This table holds calculated mean nearest-neighbour distance and density of states near the Fermi level for 11 films that contain tungsten. The method was PBE, and the program CP2K.

```
crystal           crystal structure                     film  mean nearest-neighbour distance (Å)  DOS within 0.2 eV of the Fermi level (states/eV per atom)
TiW2(001)                      Fmmm                    6.7 Å                                 2.71                                                        1.0
WMo2(001)                      Fmmm                   13.3 Å                                 2.69                                                        0.8
TaWN2(010)                   Pmc2_1                   17.5 Å                                 2.17                                                        0.4
NbWO4(010)                     Cmmm                   14.1 Å                                 1.97                                                        0.5
WGe2(110)                    I4/mmm                    7.0 Å                                 2.60                                                        0.6
Ru2W4Mo3(001)                     –  14 Å, Ru at the surface                                 2.65                                                        0.8
ReW2(001)                      Fmmm                   19.9 Å                                 2.69                                                        0.8
Pt2W5Si5Ge3(110)                  –  12 Å, Pt at the surface                                 2.61                                                        0.5
WO2(110)                   P4_2/mnm                    3.5 Å                                 1.96                                                        0.6
TiRu2W(110)                  P4/mmm                    8.4 Å                                 2.61                                                        0.9
Ta2W5Si5Ge3(110)                  –  12 Å, Ta at the surface                                 2.58                                                        0.5
```

In general, the density of states near the Fermi level is higher where the mean nearest-neighbour distance is larger. Against the tendency, Pt2W5Si5Ge3(110) shows a larger mean nearest-neighbour distance than WO2(110) (2.61 Å against 1.96 Å) together with a lower density of states near the Fermi level (0.5 states/eV per atom against 0.6 states/eV per atom). Another exception is found for WMo2(001) and TiRu2W(110). Although WMo2(001) has the larger mean nearest-neighbour distance (2.69 Å, against 2.61 Å for TiRu2W(110)), its density of states near the Fermi level of 0.8 states/eV per atom is lower than that of TiRu2W(110), which is 0.9 states/eV per atom. The mean nearest-neighbour distance of WGe2(110) is 2.60 Å and that of TiRu2W(110) is 2.61 Å, almost equal. Their density of states near the Fermi level, however, differs clearly: 0.6 states/eV per atom against 0.9 states/eV per atom.